Volume per atom and density for a set of crystals that contain arsenic

The volume per atom and density in this table were calculated for 13 crystals that contain arsenic with PBEsol. The calculations were run in VASP 6.6.1. The mean atomic mass is not a result of the calculations but follows directly from the formula.

| crystal | volume per atom (Å³) | mean atomic mass (u) | density (g/cm³) |
|---|---|---|---|
| Co2AsP (P-6m2) | 12.4 | 56 | 7.505 |
| B8Sb3As4N (P3m1) | 14.4 | 48 | 5.534 |
| KNa2AsO4 (I-42m) | 15.1 | 28 | 3.082 |
| Li2Ga2SnAs (P3m1) | 19.0 | 58 | 5.045 |
| Li3Al2As2 (C2/m) | 20.1 | 32 | 2.647 |
| Al5Ga3As4P4 (Cm) | 22.0 | 48 | 3.615 |
| Al5GaSbAs3P2 (Cm) | 23.0 | 51 | 3.694 |
| CaInAs (P6_3/mmc) | 24.7 | 77 | 5.160 |
| Zn2Hg2As2BrCl (P3m1) | 26.3 | 100 | 6.302 |
| GaIn3As4 (Pmm2) | 26.8 | 89 | 5.532 |
| Ga5Sb4As (R3m) | 27.4 | 91 | 5.523 |
| Al2In2BiAs3 (R3m) | 27.5 | 90 | 5.405 |
| Bi5As3Te6 (Pm) | 30.7 | 145 | 7.858 |

In general, the volume per atom tends to be larger where the mean atomic mass is higher, though not in every case. For Co2AsP (mean atomic mass 56 u, volume per atom 12.4 Å³) and Li3Al2As2 (mean atomic mass 32 u, volume per atom 20.1 Å³), the tendency fails: the higher mean atomic mass belongs to Co2AsP, yet its volume per atom is smaller. Li2Ga2SnAs and Al5Ga3As4P4 form a further exception. The mean atomic mass of Li2Ga2SnAs is higher (58 u versus 48 u), while its volume per atom (19.0 Å³) is smaller than that of Al5Ga3As4P4 (22.0 Å³). For the 3 crystals in the table that contain indium, the mean volume per atom comes to 26.3 Å³. The remaining crystals have a mean of 21.0 Å³. At 30.7 Å³, the volume per atom of Bi5As3Te6 is the largest listed here. The smallest value, 12.4 Å³, is that of Co2AsP.